This table holds density and transverse speed of sound of 8 crystals that contain gallium, all worked out by calculation in SevenNet with SevenNet-0.

```
crystal           density (g/cm³)  transverse speed of sound (km/s)
YScGaN3 (Imm2)                5.6                             3.423
GaInO3 (R3c)                  6.7                             2.972
AlGa4P5 (Cm)                  3.7                             2.777
GaIn4As4P (Imm2)              5.2                             1.983
Eu3GaO (Pm-3m)                7.3                             1.904
GaAlSb2 (R3m)                 4.7                             1.897
Ga5SbP2N2 (R3m)               4.9                             1.775
GaInSb2 (P3m1)                5.3                             1.532
```

Of the crystals listed, Eu3GaO has the highest density (7.3 g/cm³). The lowest belongs to AlGa4P5 (3.7 g/cm³). There is no clear relation between the density and the transverse speed of sound in this table. The 3 crystals that contain phosphorus have a mean density of 4.6 g/cm³. The others average 5.9 g/cm³.